The following table holds calculated values of the density of states near the Fermi level and work function for 10 films with (10-10) faces. The calculations were done with vdW-DF-C09 in SIESTA 5.4.2. The calculations were done on structures that had previously been relaxed with PBEsol.

| crystal | crystal structure | film | DOS within 0.2 eV of the Fermi level (states/eV per atom) | work function (eV) |
|---|---|---|---|---|
| Zr2TaN3(10-10) | – | 8 Å, Ta at the surface | 0.33 | 3.43 |
| HfNb2CN2(10-10) | P-3m1 | 10.9 Å | 0.36 | 3.89 |
| ZrN(10-10) | – | 8 Å, Zr at the surface | 0.36 | 2.73 |
| HfN(10-10) | NiAs type | 10.8 Å | 0.37 | 3.25 |
| TaN(10-10) | NiAs type | 10.0 Å | 0.39 | 4.07 |
| CuAu5Sn6(10-10) | P-3m1 | 7.5 Å | 0.55 | 4.23 |
| FeGe(10-10) | P6/mmm | 14.1 Å | 0.71 | 4.34 |
| RuRe(10-10) | R-3m | 6.3 Å | 0.99 | 4.50 |
| NiCu(10-10) | R-3m | 5.0 Å | 1.34 | 4.80 |
| Ti2Ga(10-10) | P6_3/mmc | 3.9 Å | 2.05 | 3.76 |

The work function and the density of states near the Fermi level broadly rise together: the crystals with a larger work function mostly have a higher density of states near the Fermi level. This does not hold for CuAu5Sn6(10-10) and Ti2Ga(10-10). The work function of CuAu5Sn6(10-10) is larger (4.23 eV against 3.76 eV), but its density of states near the Fermi level is lower, at 0.55 states/eV per atom against 2.05 states/eV per atom.

The 5 crystals that contain nitrogen have a mean work function of 3.47 eV, and the others one of 4.33 eV. Of all crystals listed, NiCu(10-10) has the largest work function, at 4.80 eV, and ZrN(10-10) the smallest, at 2.73 eV.